Below we give the net spin moments per atom for 10 crystals of space group Pmmm, as calculated with PBE in VASP. We relax all crystal structures with PBEsol before these calculations. Unlike the other columns, the mean atomic mass is not a calculated result. It follows from the formula alone.

| crystal | mean atomic mass (u) | net moment per atom (μB) |
|---|---|---|
| MnCdTe2 | 105.64 | 0.000 |
| CdFeTeO | 77.96 | 0.000 |
| Ti2NbVS8 | 41.34 | 0.071 |
| Ti2NbVSe8 | 72.61 | 0.108 |
| Ti2NbVO8 | 30.63 | 0.138 |
| MnCoNiPt | 91.91 | 1.101 |
| Fe2Ni3Pt3 | 109.13 | 1.180 |
| Fe3CoNi5Pt3 | 92.10 | 1.251 |
| FeCoNi2 | 58.04 | 1.369 |
| MnFe2Pd3 | 80.98 | 1.768 |

The net spin moment per atom follows no steady direction through Ti2NbVO8 0.138 μB, Ti2NbVS8 0.071 μB, Ti2NbVSe8 0.108 μB, although only a single element descends its group. In this set, the net spin moment per atom does not follow the mean atomic mass in any evident way. The 4 crystals that contain nickel have a mean net spin moment per atom of 1.225 μB, and the remaining ones a mean net spin moment per atom of 0.348 μB.